For 9 crystals that contain tungsten, formation energy, density and mean nearest-neighbour distance were calculated with UPET at the PET-OMat-S level, and the results are collected below. The column of mean atomic masses follows from each formula and needs no calculation.

```
crystal,formation energy (eV/atom),mean atomic mass (u),density (g/cm³),mean nearest-neighbour distance (Å)
ZrHfTi2W8 (P3m1),-0.0237,153.0,14.1,2.7871
W2Mo (Fmmm),-0.0051,154.5,16.0,2.7484
AgW2 (CdI2 type),0.5578,158.5,16.0,2.6551
W7Mo (P-4m2),0.1069,172.9,17.5,2.6111
WP (NiAs type),-0.3154,107.4,12.2,2.4701
VCo2WSi2 (Pmc2_1),-0.5122,68.1,9.2,2.3408
W2Mo3N5 (P-6m2),-0.3338,72.6,11.7,2.1790
WMo3N2 (C2/m),-0.2434,83.3,11.3,2.1108
WC (wurtzite),0.4773,97.9,12.7,1.9992
```

Where the formation energy is higher, the density is usually higher too. For WC and W2Mo, things go the other way: WC leads in formation energy with 0.4773 eV/atom against -0.0051 eV/atom, but its density is lower, at 12.7 g/cm³ compared with 16.0 g/cm³. At 0.5578 eV/atom, the formation energy of AgW2 is the highest in the set, while VCo2WSi2 comes lowest with -0.5122 eV/atom.